# Films with (100) faces that contain palladium compared by surface energy and mean nearest-neighbour distance

Using PET-MAD-S 1.6 in UPET 0.3.1, we obtained the surface energy and mean nearest-neighbour distance of 19 films with (100) faces that contain palladium. The table shows them.

| crystal | crystal structure | film | surface energy (J/m²) | mean nearest-neighbour distance (Å) |
|---|---|---|---|---|
| Au3Pd(100) | C2/m | 4.7 Å | 1.083 | 2.835 |
| PdSn2Pb2(100) | P2/c | 12.0 Å | 0.312 | 2.818 |
| Ca2MgZnPd(100) | Imm2 | 6.5 Å | 0.879 | 2.748 |
| LaPd2Sb2(100) | P4/nmm | 9.4 Å | 0.750 | 2.736 |
| PdPt4(100) | C2/m | 4.0 Å | 1.997 | 2.686 |
| LaPdRuSn2(100) | I-4m2 | 6.7 Å | 1.190 | 2.678 |
| ScZnPd(100) | Cmcm | 8.5 Å | 1.602 | 2.652 |
| TaPd3(100) | I4/mmm | 3.9 Å | 2.063 | 2.624 |
| Cu5Pd(100) | C2/m | 19.0 Å | 1.663 | 2.529 |
| Pd2GeSn(100) | Pmn2_1 | 3.6 Å | 0.904 | 2.517 |
| CaPd2As2(100) | I4/mmm | 4.3 Å | 0.762 | 2.515 |
| InPd2As(100) | Pmn2_1 | 3.5 Å | 0.841 | 2.500 |
| TiPdSi2(100) | Pmn2_1 | 7.8 Å | 1.415 | 2.485 |
| PdPtSi2(100) | Pmn2_1 | 3.6 Å | 1.281 | 2.407 |
| Rb2AgPdF6(100) | I4/mmm | 9.2 Å | 0.456 | 2.198 |
| Ba2PdO3(100) | Immm | 5.8 Å | 1.405 | 2.178 |
| Sr2PdO3(100) | Immm | 7.2 Å | 1.370 | 2.126 |
| PdF2(100) | P4_2/mnm | 7.2 Å | 0.735 | 2.088 |
| Co3Pd2PtO6(100) | C2/m | 19.0 Å | 2.655 | 1.887 |

No clear trend connects the mean nearest-neighbour distance with the surface energy in this set.